Calculated ionisation energy and band gap of films with (110) faces

The table lists the ionisation energy and band gap of 7 films with (110) faces. All values were calculated with PBE+D3(BJ) in SIESTA 5.4.2. The structures used here come from an earlier relaxation with PBEsol.

| crystal | crystal structure | film | ionisation energy (eV) | band gap (eV) |
|---|---|---|---|---|
| InSb(110) | – | 12 Å, Sb at the surface | 4.4 | 0.7 |
| In5Bi2Sb3(110) | – | 12 Å, Bi at the surface | 4.0 | 0.6 |
| In5Sb3P2(110) | – | 12 Å, P at the surface | 4.6 | 0.4 |
| C(110) | diamond | 7.5 Å, H-capped | 3.3 | 3.0 |
| MgCdSe2(110) | I-42d | 10.6 Å | 6.0 | 2.2 |
| GaAlN2(110) | P4/mmm | 8.3 Å | 4.3 | 1.0 |
| In2AsP(110) | I-42d | 8.5 Å | 5.0 | 1.2 |

Sorting by the band gap does not sort the ionisation energy in any clear way. Averaged over the 4 crystals that contain indium, the band gap is 0.7 eV. Averaged over the others, it is 2.1 eV.